# A look at the Fermi velocity and mean nearest-neighbour distance of crystals that contain manganese

What follows is a table of Fermi velocity and mean nearest-neighbour distance for 12 crystals that contain manganese, all of it calculated with PBE in GPAW.

```
crystal             mean Fermi velocity (×10⁵ m/s)  mean nearest-neighbour distance (Å)
Nb2Mn (P-3m1)                                  4.7                                 2.68
MnFeCo2 (P4/mmm)                               2.8                                 2.47
Mn2ZnPt (P4mm)                                 3.0                                 2.64
MnFePdPt (Pmmm)                                3.1                                 2.70
Mn2PI (P-6m2)                                  2.8                                 2.61
Ti3Mn (Cmmm)                                   2.2                                 2.50
MnFeSe2 (P-3m1)                                2.8                                 2.52
MnCrTe2 (P4/mmm)                               5.7                                 2.86
MnInNiSn (F-43m)                               4.6                                 2.87
Mn3Ge (Cu3Au type)                             1.9                                 2.58
MnCuSe2 (P3m1)                                 3.6                                 2.43
ZrVMnOs (F-43m)                                3.7                                 2.68
```

Of all the crystals in the table, MnCrTe2 has the highest Fermi velocity, 5.7 ×10⁵ m/s. The lowest Fermi velocity, 1.9 ×10⁵ m/s, belongs to Mn3Ge. Crystals with a higher Fermi velocity mostly turn out to have a larger mean nearest-neighbour distance as well. The tendency does not hold for MnCuSe2 compared with Mn2PI. Although the Fermi velocity of MnCuSe2 is higher (3.6 ×10⁵ m/s against 2.8 ×10⁵ m/s), its mean nearest-neighbour distance, 2.43 Å, is smaller than the 2.61 Å of Mn2PI. These calculations do not show which of the crystals can be made in practice. Some of them exist only on paper.